Calculations with PET-OMAD-S in UPET give the volume per atom and elastic constant C11 for each of the 12 crystals of space group I4/mmm that contain oxygen in the table.

```
crystal      volume per atom (Å³)  C11 (GPa)
Ba3Mo2O7                    14.31        255
Bi2SeO2                     18.19        181
Ca4P2O                      21.07        140
Ca4Sb2O                     24.77        102
Ba2SnO4                     16.28        187
Mg2HgO3                     11.44        251
KCuO                        19.25         66
Rb2HgO2                     23.94         35
Ba3In2Cl2O5                 18.62        130
BaO2                        16.19        137
RbO2                        18.86         36
KLiO                        19.50         43
```

- The largest volume per atom belongs to Ca4Sb2O, at 24.77 Å³. The smallest volume per atom belongs to Mg2HgO3, at 11.44 Å³.
- There is a general trend in the table. When the elastic constant C11 is higher, the volume per atom is in most cases smaller.
- Not every pair follows the tendency. Ca4P2O has the higher elastic constant C11 (140 GPa, compared with 36 GPa for RbO2), yet its volume per atom is larger (21.07 Å³, compared with 18.86 Å³).